I ran optB88-vdW calculations in CP2K for 9 crystals of space group R3m that contain selenium, and the table gives their lattice parameter a and density. Unlike the other columns, the mean atomic mass follows from the formula alone and needs no calculation.

```
crystal     a (Å)  density (g/cm³)  mean atomic mass (u)
MgZnSe2      4.16             4.04                 61.91
ScZnAsSe     4.19             4.16                 66.06
NbSe2        3.50             6.03                 83.62
MoSe2        3.36             6.53                 84.63
AlTlSeS      3.71             6.19                 85.60
GaInSe2      3.96             5.05                 85.62
CuSbSe2      4.13             5.27                 85.81
GeBiSbSe4    4.10             6.36                102.75
GeSb2Te3Se   4.31             5.86                111.13
```

Of the crystals in the table, GeSb2Te3Se has the largest lattice parameter a, at 4.31 Å, and MoSe2 has the smallest lattice parameter a, at 3.36 Å. Crystals with a larger lattice parameter a mostly have a lower density. The tendency does not hold for GeBiSbSe4 and NbSe2. With 4.10 Å against 3.50 Å, GeBiSbSe4 has the larger lattice parameter a, but its density, 6.36 g/cm³, is higher than that of NbSe2, 6.03 g/cm³. Crystals that contain antimony (3 of them) average 4.18 Å in lattice parameter a, while the others average 3.81 Å.